### Table of maximum zone-centre phonon frequency without LO shift, formation energy and lattice thermal conductivity at 300 K for crystals of two elements

Listed below are 7 crystals of two elements with their maximum zone-centre phonon frequency without LO shift, formation energy and lattice thermal conductivity at 300 K. The values were calculated in VASP at the r2SCAN+D3(BJ) level.

| crystal | max. phonon at Γ, no LO shift (cm⁻¹) | formation energy (eV/atom) | lattice thermal conductivity at 300 K (W/(m K)) |
|---|---|---|---|
| NiO2 (CdI2 type) | 679.31 | -0.89 | 253.9 |
| GaSe (P-6m2) | 310.31 | -0.68 | 16.9 |
| PtO2 (CdI2 type) | 574.55 | -0.58 | 286.7 |
| PdO2 (CdI2 type) | 590.38 | -0.48 | 207.9 |
| SnSe2 (CdI2 type) | 250.91 | -0.44 | 6.8 |
| AsP5 (Cm) | 481.50 | 0.03 | 22.1 |
| SbP5 (Cm) | 459.24 | 0.09 | 12.6 |

- No crystal in the table had a lattice thermal conductivity at 300 K above that of PtO2, which was 286.7 W/(m K), or below that of SnSe2, which was 6.8 W/(m K).
- The maximum zone-centre phonon frequency without LO shift tended to follow the lattice thermal conductivity at 300 K. Crystals whose lattice thermal conductivity at 300 K was higher generally showed a higher maximum zone-centre phonon frequency without LO shift.
- One counterexample was GaSe, whose lattice thermal conductivity at 300 K of 16.9 W/(m K) was higher than that of SbP5, at 12.6 W/(m K). Its maximum zone-centre phonon frequency without LO shift, 310.31 cm⁻¹, was nevertheless lower than the 459.24 cm⁻¹ found for SbP5.